Table of lattice parameter a and lattice parameter b for crystals of space group I222

This table covers 6 crystals of space group I222. Its columns give the lattice parameter a and lattice parameter b. The numbers come from PBE+D3(BJ) calculations run in VASP.

<table>
<tr><th>crystal</th><th>a (Å)</th><th>b (Å)</th></tr>
<tr><td>BPO4</td><td>4.23</td><td>4.53</td></tr>
<tr><td>BPS4</td><td>5.23</td><td>5.48</td></tr>
<tr><td>AlPS4</td><td>5.50</td><td>5.64</td></tr>
<tr><td>AlPSe4</td><td>5.84</td><td>5.95</td></tr>
<tr><td>AlPTe4</td><td>6.09</td><td>6.35</td></tr>
<tr><td>BPTe4</td><td>6.13</td><td>6.44</td></tr>
</table>

The lattice parameter a is largest for BPTe4. Its value is 6.13 Å. The lattice parameter a is smallest for BPO4. Its value is 4.23 Å. If you list the crystals by lattice parameter b, they also stand in order of lattice parameter a. Every single crystal fits. Follow the lattice parameter a along AlPS4 5.50 Å, AlPSe4 5.84 Å, AlPTe4 6.09 Å. It increases each time the changing element moves one row down its group.